## Computed formation energy and lattice parameter a of selected crystals of space group Pmmn

The 9 crystals of space group Pmmn in the following table were each treated with PBE+D3(BJ) in the unnamed plane-wave code, and the table shows the calculated formation energy and lattice parameter a.

```
crystal  formation energy (eV/atom)   a (Å)
V2O5                          −2.25  3.5450
NbMoSe4                       −0.76  3.3512
LiTa2O5                       −2.59  4.0867
LaTe2                         −1.44  4.4942
ReMoS4                        −0.72  3.1130
VBrO                          −1.68  3.4097
LiV2O5                        −2.32  3.5899
WMoSe4                        −0.62  3.2787
LiNb2O5                       −2.48  4.0619
```

As the lattice parameter a becomes larger, the formation energy mostly becomes lower, with some exceptions. The trend does not hold everywhere. Compare LaTe2 and LiV2O5, with a lattice parameter a of 4.4942 Å and 3.5899 Å respectively. Although LaTe2 has the larger lattice parameter a, its formation energy of −1.44 eV/atom is higher than the −2.32 eV/atom found for LiV2O5. WMoSe4 has the highest formation energy in the table, at −0.62 eV/atom, whereas the lowest formation energy belongs to LiTa2O5, at −2.59 eV/atom. The formation energy decreases steadily along the series LiV2O5 −2.32 eV/atom, LiNb2O5 −2.48 eV/atom, LiTa2O5 −2.59 eV/atom, in which a single element is replaced by the next one down its group. For the 3 crystals that contain molybdenum, the mean formation energy comes to −0.70 eV/atom. For all other crystals it is −2.13 eV/atom.